**Calculated volume per atom and lattice parameter c for crystals of space group Cm that contain arsenic**

For 6 crystals of space group Cm that contain arsenic, I calculated volume per atom and lattice parameter c with PBEsol in the unnamed code, and the table collects them. Mean atomic masses are taken from the formulas rather than calculated.

```
crystal    volume per atom (Å³)  c (Å)  mean atomic mass (u)
GaIn2AsP2                24.360  5.814                 72.71
AlIn2AsP2                24.399  5.803                 65.58
Ga4Sb3As                 27.007  7.324                 89.89
Ga4SbAs3                 24.072  7.048                 78.18
Ga2SbAs                  25.511  7.187                 84.03
Ga2AsP                   21.327  6.794                 61.34
```

Mostly, the crystals with a higher mean atomic mass also show a larger lattice parameter c. An exception shows up with GaIn2AsP2, whose mean atomic mass of 72.71 u is higher than that of Ga2AsP (61.34 u). Its lattice parameter c, 5.814 Å, is nonetheless smaller than the 6.794 Å of Ga2AsP. Averaged over the 3 crystals that contain phosphorus, the lattice parameter c is 6.137 Å, compared with 7.186 Å for the rest.